# Density, band gap and lattice parameter a of crystals with the cubic perovskite structure that contain oxygen

The density, band gap and lattice parameter a in this table come from TM calculations in VASP and cover 10 crystals with the cubic perovskite structure that contain oxygen.

| crystal | density (g/cm³) | band gap (eV) | a (Å) |
|---|---|---|---|
| SmAuO3 | 9.7 | 0.00 | 4.079 |
| LuCuO3 | 9.1 | 0.00 | 3.740 |
| SmCuO3 | 8.0 | 0.00 | 3.793 |
| LaCuO3 | 7.3 | 0.00 | 3.848 |
| KTaO3 | 6.9 | 2.20 | 4.003 |
| YCuO3 | 6.3 | 0.00 | 3.760 |
| BaTiO3 | 6.1 | 1.90 | 4.000 |
| GeSiO3 | 5.4 | 2.40 | 3.578 |
| ZrGeO3 | 5.1 | 1.36 | 4.110 |
| TiGeO3 | 4.8 | 1.99 | 3.867 |

Of all entries, ZrGeO3 has the largest lattice parameter a, at 4.110 Å, and GeSiO3 has the smallest, at 3.578 Å. In this set, density and lattice parameter a do not seem to be related in any clear way.